**The distance to the site's neighbours and change in volume per atom of point defects in crystals that contain indium**

Using VASP and PBE, we obtained the distance to the site's neighbours and change in volume per atom of 11 point defects in crystals that contain indium, listed in the table that follows.

```
crystal	crystal structure	defect	mean distance to neighbours (Å)	change in volume (%)
GaInN2	P3m1	O-doped, cell of 36 atoms	2.156	0.5
InSb	wurtzite	5.56% Pb	3.004	1.2
ScInN2	R-3m	25% Ti, +1.6% biaxial strain in the (0001) plane	2.240	-1.7
VInC2	P3m1	6.25% N	1.826	-0.4
Ga2In3P5	R3m	Pb-doped, cell of 30 atoms	2.677	1.9
Al3InO6	R3	4.17% N	2.026	0.6
InN	zinc blende	6.25% S	2.536	3.6
Al2InN3	Cmc2_1	Sn-doped, cell of 24 atoms	2.152	0.9
GaInAs2	R3m	Sn-doped, +0.8% biaxial strain in the (0001) plane, cell of 28 atoms	2.721	1.0
Al2In2Sb2AsP	Pmm2	25% Sn	2.790	4.1
GaIn3As2P2	P-4m2	Ge-doped, cell of 32 atoms	2.561	0.8
```

As a rule, though not a strict one, the change in volume per atom increases along with the distance to the site's neighbours. One exception is given by ScInN2 with 25% Ti and Al3InO6 with 4.17% N: the distance to the site's neighbours is larger for ScInN2 with 25% Ti (2.240 Å) than for Al3InO6 with 4.17% N (2.026 Å), while the change in volume per atom is smaller for ScInN2 with 25% Ti (-1.7 %) than for Al3InO6 with 4.17% N (0.6 %). Sn-doped GaInAs2 and InN with 6.25% S form a further exception. At 2.721 Å, Sn-doped GaInAs2 has a larger distance to the site's neighbours than InN with 6.25% S, which reaches 2.536 Å. Its change in volume per atom, however, is smaller than that of InN with 6.25% S, with 1.0 % against 3.6 %. For InN with 6.25% S and Ge-doped GaIn3As2P2 the distance to the site's neighbours is nearly the same, 2.536 Å and 2.561 Å, whereas the change in volume per atom differs clearly: 3.6 % for InN with 6.25% S and 0.8 % for Ge-doped GaIn3As2P2. The distance to the site's neighbours ranges from 1.826 Å for VInC2 with 6.25% N to 3.004 Å for InSb with 5.56% Pb.